## Table of maximum atomic spin moment and work function for films that contain cobalt

This entry covers 12 films that contain cobalt. Their maximum atomic spin moment and work function were calculated with rVV10, using VASP 6.6.1. The geometries used here come from an earlier relaxation with PBEsol.

```json
[
  {"crystal": "Co2Pd(110)", "crystal structure": "–", "film": "7 Å, Pd at the surface", "max. spin moment of an atom (μB)": 1.89, "work function (eV)": 5.09},
  {"crystal": "Co4CuPd(110)", "crystal structure": "–", "film": "7 Å, Cu at the surface", "max. spin moment of an atom (μB)": 1.83, "work function (eV)": 4.91},
  {"crystal": "Co4AgPd(110)", "crystal structure": "–", "film": "7 Å, Ag at the surface", "max. spin moment of an atom (μB)": 1.81, "work function (eV)": 4.89},
  {"crystal": "Co4PdIr(110)", "crystal structure": "–", "film": "7 Å, Ir at the surface", "max. spin moment of an atom (μB)": 1.81, "work function (eV)": 5.26},
  {"crystal": "CoNi2(0001)", "crystal structure": "P-3m1", "film": "18.0 Å", "max. spin moment of an atom (μB)": 1.70, "work function (eV)": 5.14},
  {"crystal": "AlCo2Cu2(110)", "crystal structure": "Imm2", "film": "6.2 Å", "max. spin moment of an atom (μB)": 1.56, "work function (eV)": 4.92},
  {"crystal": "Ti2CoO3(11-20)", "crystal structure": "–", "film": "8 Å, Co at the surface", "max. spin moment of an atom (μB)": 1.34, "work function (eV)": 4.61},
  {"crystal": "Cr6Co(111)", "crystal structure": "–", "film": "11 Å, Co at the surface", "max. spin moment of an atom (μB)": 1.13, "work function (eV)": 4.76},
  {"crystal": "Ca3Co6As4P2(101)", "crystal structure": "–", "film": "11 Å, P at the surface", "max. spin moment of an atom (μB)": 0.29, "work function (eV)": 4.74},
  {"crystal": "CaCo2As2(101)", "crystal structure": "–", "film": "11 Å, As at the surface", "max. spin moment of an atom (μB)": 0.24, "work function (eV)": 4.67},
  {"crystal": "Ca3Co6Sb2As4(101)", "crystal structure": "–", "film": "11 Å, Sb at the surface", "max. spin moment of an atom (μB)": 0.00, "work function (eV)": 4.55},
  {"crystal": "ThCo2Si2(100)", "crystal structure": "I4/mmm", "film": "4.0 Å", "max. spin moment of an atom (μB)": 0.00, "work function (eV)": 4.28}
]
```

- The work function is largest for Co4PdIr(110), with 5.26 eV. It is smallest for ThCo2Si2(100), with 4.28 eV.
- Sorting by maximum atomic spin moment roughly sorts by work function in the same direction. The match is not exact.
- Co4CuPd(110) has a larger maximum atomic spin moment than CoNi2(0001), at 1.83 μB against 1.70 μB. Yet its work function is smaller, at 4.91 eV against 5.14 eV.
- Co2Pd(110) too goes against the tendency when set beside Co4PdIr(110). It has the larger maximum atomic spin moment of the two, 1.89 μB compared with 1.81 μB for Co4PdIr(110). Its work function, 5.09 eV, is smaller than the 5.26 eV found for Co4PdIr(110).
- Split the table into the 4 crystals that contain palladium and the rest. The mean work function is 5.04 eV for the first group and 4.71 eV for the second.